## Table of computed band gap and mean nearest-neighbour distance for crystals that contain tellurium

We compute the band gap and mean nearest-neighbour distance of 17 crystals that contain tellurium with mBEEF, using VASP 6.6.1, and collect the results in the table below.

| crystal | band gap (eV) | mean nearest-neighbour distance (Å) |
|---|---|---|
| Rb2Te (antifluorite) | 2.5 | 3.720 |
| Cs8TeSeS2 (C2/m) | 2.3 | 3.611 |
| Sn2PbTe3 (P-3m1) | 0.3 | 3.181 |
| Sn3Te2Se (I4/mmm) | 0.0 | 3.056 |
| Sn4TeSe3 (Cmmm) | 0.0 | 3.018 |
| GeTe (R3m) | 0.4 | 2.851 |
| CdTe (wurtzite) | 1.1 | 2.845 |
| CdTe (zinc blende) | 1.1 | 2.844 |
| CdTe (R3m) | 1.1 | 2.841 |
| MgCdTe2 (Pmc2_1) | 2.1 | 2.807 |
| MgTe (R3m) | 3.4 | 2.798 |
| ZnCdTe2 (P-4m2) | 1.3 | 2.711 |
| CaAl2Te4 (P-42m) | 1.8 | 2.702 |
| Al2CdTe4 (P-42m) | 1.9 | 2.673 |
| Sc2GeTe2Se2 (R-3m) | 0.0 | 2.671 |
| Al2HgTe4 (P-42m) | 1.0 | 2.670 |
| Be4Te3Se (P-4m2) | 2.5 | 2.374 |

The mean nearest-neighbour distance ranges from 2.374 Å for Be4Te3Se to 3.720 Å for Rb2Te. In this set, the mean nearest-neighbour distance does not follow the band gap in any evident way.